## Minimum direct gaps of crystals that contain hafnium

This table holds the calculated minimum direct gaps of 8 crystals that contain hafnium. The calculations were done in VASP at the r2SCAN+rVV10 level. Before these calculations, all structures were relaxed with PBE. No calculation is involved in the mean atomic mass. It is fixed by the formula.

```
crystal    structure  mean atomic mass (u)  minimum direct gap (eV)
Hf5SiN8         R-3m                  73.8                      1.7
Hf2Sn3O10       R-3m                  58.2                      2.2
Li6Hf2S7        C2/c                  41.5                      2.3
HfSi5N8         R-3m                  30.8                      2.4
SrHf2SnO6     P4/mmm                  65.9                      3.3
Zr3Hf2O10       R-3m                  52.7                      4.1
ZrHfO4          P2_1                  55.6                      4.2
HfO2          P2_1/c                  70.2                      4.6
```

The largest minimum direct gap in the table belongs to HfO2, with 4.6 eV, and the smallest to Hf5SiN8, with 1.7 eV. The mean atomic mass does not follow the minimum direct gap in any clear way in this set. Splitting the table helps here: the 5 crystals that contain oxygen have an average minimum direct gap of 3.7 eV, the other crystals one of 2.1 eV.